For 8 point defects in crystals that contain calcium, the table gives the gap between filled and empty levels, maximum shift of a host atom and outward shift of the neighbours calculated with PBEsol in VASP.

\begin{tabular}{lrrrrr}
\hline
crystal & crystal structure & defect & gap between filled and empty levels (eV) & max. shift of a host atom (Å) & mean outward shift of neighbours (Å) \\
\hline
CaPbF4 & R-3m & Pb vacancy, −1\% biaxial strain in the (0001) plane, cell of 23 atoms & 1.18 & 0.3 & 0.2 \\
CaMg4O5 & R-3m & Ca-on-Mg antisite (site 2 of 2), cell of 40 atoms & 4.24 & 0.1 & 0.1 \\
CaMg2Bi2 & P-3m1 & Bi-on-Mg antisite, cell of 30 atoms & 0.00 & 0.2 & 0.2 \\
Ca2HN & P-3m1 & H vacancy, cell of 35 atoms & 0.20 & 0.0 & 0.0 \\
CaF2 & fluorite & F vacancy, cell of 23 atoms & 0.69 & 0.0 & 0.0 \\
CaSO4 & Cmcm & O vacancy (site 2 of 2), cell of 35 atoms & 5.30 & 0.2 & -0.2 \\
CaTe & rock salt & Ca vacancy, cell of 31 atoms & 0.00 & 0.0 & 0.0 \\
CaLiSb & P4/nmm & Li vacancy, +1\% biaxial strain in the (001) plane, cell of 23 atoms & 0.00 & 0.2 & 0.0 \\
\hline
\end{tabular}

There is no clear link between maximum shift of a host atom and gap between filled and empty levels among these crystals.